### Data set on films with (110) faces, with mean nearest-neighbour distance and surface energy

Listed are 19 films with (110) faces with their mean nearest-neighbour distance and surface energy, as calculated in MACE with MACE-MPA-0.

| crystal | crystal structure | film | mean nearest-neighbour distance (Å) | surface energy (J/m²) |
|---|---|---|---|---|
| TiC(110) | rock salt | 9.1 Å | 2.0805 | 3.44 |
| Al2CoRu(110) | Heusler | 8.2 Å | 2.5065 | 2.22 |
| MnFe2Si(110) | Heusler | 5.8 Å | 2.3883 | 2.22 |
| NbFeCoSi(110) | F-43m | 6.2 Å | 2.4434 | 1.76 |
| CoCu2(110) | I4/mmm | 8.7 Å | 2.4566 | 1.64 |
| MnNi(110) | CsCl type | 4.1 Å | 2.4490 | 1.54 |
| MoSiGe(110) | I4mm | 11.4 Å | 2.5805 | 1.53 |
| Al2CoAg(110) | P4/mmm | 4.0 Å | 2.5517 | 1.43 |
| HfTiNbN3(110) | I4mm | 6.6 Å | 2.1356 | 1.25 |
| ScVGe4(110) | F222 | 6.6 Å | 2.5744 | 1.12 |
| MgNi2Sn(110) | Heusler | 8.7 Å | 2.6115 | 1.00 |
| LuS(110) | rock salt | 11.3 Å | 2.6875 | 0.86 |
| LaSe(110) | rock salt | 4.3 Å | 2.9064 | 0.83 |
| Mg2ZnCdO4(110) | P4mm | 4.4 Å | 2.0771 | 0.64 |
| AlCuS2(110) | I-42d | 7.5 Å | 2.2364 | 0.51 |
| GaSb(110) | zinc blende | 10.8 Å | 2.6553 | 0.44 |
| MgCdSe2(110) | I-42d | 8.5 Å | 2.5709 | 0.35 |
| Cs2TlFeF6(110) | Fm-3m | 6.6 Å | 2.2204 | 0.22 |
| AgSe(110) | zinc blende | 8.4 Å | 2.5430 | 0.17 |

Sorting by surface energy gave no clear order in mean nearest-neighbour distance. Averaged over the 3 crystals that contain selenium, the surface energy was 0.45 J/m². For the rest it was 1.36 J/m². The highest surface energy was found for TiC(110), at 3.44 J/m². The lowest surface energy was that of AgSe(110), at 0.17 J/m².